For 13 point defects in crystals that contain cobalt, change in volume per atom and distance to the site's neighbours were calculated with r2SCAN using the unnamed code. The results are given below.

```
crystal    crystal structure                      defect  change in volume (%)  mean distance to neighbours (Å)
ZrCoP2                P4/nmm                      25% Hf                −0.540                             2.80
Co3IrSi4                  R3                    12.5% Ge                 1.436                             2.62
Co                       fcc  In-doped, cell of 27 atoms                 2.945                             2.59
CoNi3Si8                Cmmm                    6.25% As                 1.942                             2.58
Al2GaCo3              P4/mmm  Pb-doped, cell of 24 atoms                 4.777                             2.58
Co3W                P6_3/mmc  Ti-doped, cell of 24 atoms                −0.659                             2.54
GaFeCo2              Heusler  Ir-doped, cell of 32 atoms                 1.605                             2.53
CoCuSi2               Pmc2_1                    12.5% Pt                 2.125                             2.44
Fe2CoGe                F-43m  Si-doped, cell of 32 atoms                −0.753                             2.42
CoNi4Si10               Immm                      25% Cu                 2.643                             2.38
Co4NiSi10               R-3m  Ga-doped, cell of 45 atoms                 0.524                             2.37
Co3NiSi8                Cmmm                    6.25% Ge                 0.976                             2.34
Al2CoO4               spinel  Cu-doped, cell of 56 atoms                −0.101                             1.98
```

The values of distance to the site's neighbours and change in volume per atom in the table are not related in a clear way. A close match in distance to the site's neighbours between CoCuSi2 with 12.5% Pt and Si-doped Fe2CoGe (2.44 Å, 2.42 Å) is accompanied by a clear difference in change in volume per atom (2.125 %, −0.753 %). The largest distance to the site's neighbours in the table belongs to ZrCoP2 with 25% Hf (2.80 Å), the smallest to Cu-doped Al2CoO4 (1.98 Å).